Computed density of states near the Fermi level and Fermi velocity of selected crystals that contain carbon

The table below lists the density of states near the Fermi level and Fermi velocity of 8 crystals that contain carbon, calculated with WC in SIESTA. Before these calculations, all structures were relaxed using PBEsol.

```
crystal	DOS within 0.2 eV of the Fermi level (states/eV per atom)	mean Fermi velocity (×10⁵ m/s)
ZrTaCN (P3m1)	0.21	5.219
AlWAsC (P3m1)	0.53	6.566
HfTaCN (P3m1)	0.19	5.077
HfMoC (P3m1)	0.68	2.194
Ti2CN (R-3m)	0.32	6.180
TaVC2 (P-6m2)	0.57	4.457
TiTaCN (P3m1)	0.27	4.365
TiTaC2 (R-3m)	0.29	6.847
```

At the top of the range for density of states near the Fermi level is HfMoC, with 0.68 states/eV per atom. At the bottom is HfTaCN, with 0.19 states/eV per atom. The density of states near the Fermi level and the Fermi velocity do not appear to be related in any clear way for these crystals. The series TiTaCN 0.27 states/eV per atom, ZrTaCN 0.21 states/eV per atom, HfTaCN 0.19 states/eV per atom differs in one element only, taken successively down its group. Along it, the density of states near the Fermi level falls each time.